### Antimony-doped crystals: substitution energy and change in volume per atom

For 10 antimony-doped crystals we have calculated the substitution energy and change in volume per atom with PET-OMat-S, using UPET 0.3.1, and the results are collected in the following table.

```
crystal,crystal structure,defect,substitution energy (eV),change in volume (%)
CoSi2,fluorite,"Sb-doped, cell of 24 atoms",1.54,4.30
Mg2ZnO3,P-3m1,"Sb-doped, cell of 36 atoms",2.92,6.03
PbSe2,I4/mcm,"Sb-doped, cell of 24 atoms",0.83,1.32
Zn5Be2Se3S4,R3m,"Sb-doped, cell of 42 atoms",2.78,1.18
SnPb3TeSe3,Cm,"Sb-doped, cell of 32 atoms",1.00,-0.42
SiGeSnN4,Pm,"Sb-doped, cell of 28 atoms",2.59,2.11
Si5Sn3,R3m,"Sb-doped, +1.6% biaxial strain in the (0001) plane, cell of 32 atoms",0.36,0.72
Si2N2O,Cmc2_1,"Sb-doped, cell of 30 atoms",6.03,3.49
Si3Ge3N8,P31c,"Sb-doped, cell of 28 atoms",5.79,4.41
SiGe,Imm2,"Sb-doped, +1.2% biaxial strain in the (110) plane, cell of 32 atoms",0.75,0.77
```

A larger change in volume per atom mostly goes together with a higher substitution energy in this table, although some crystals depart from this. Exceptions exist, and Sb-doped CoSi2 and Sb-doped Zn5Be2Se3S4 provide one. Although Sb-doped CoSi2 has the larger change in volume per atom of the two, 4.30 % against 1.18 %, its substitution energy of 1.54 eV is lower than that of Sb-doped Zn5Be2Se3S4, 2.78 eV. Taking the 3 crystals that contain nitrogen on their own, we find a mean substitution energy of 4.80 eV. For the remaining crystals the mean is 1.45 eV. The energies below are for neutral defects, with the pure elements serving as the source and sink of atoms.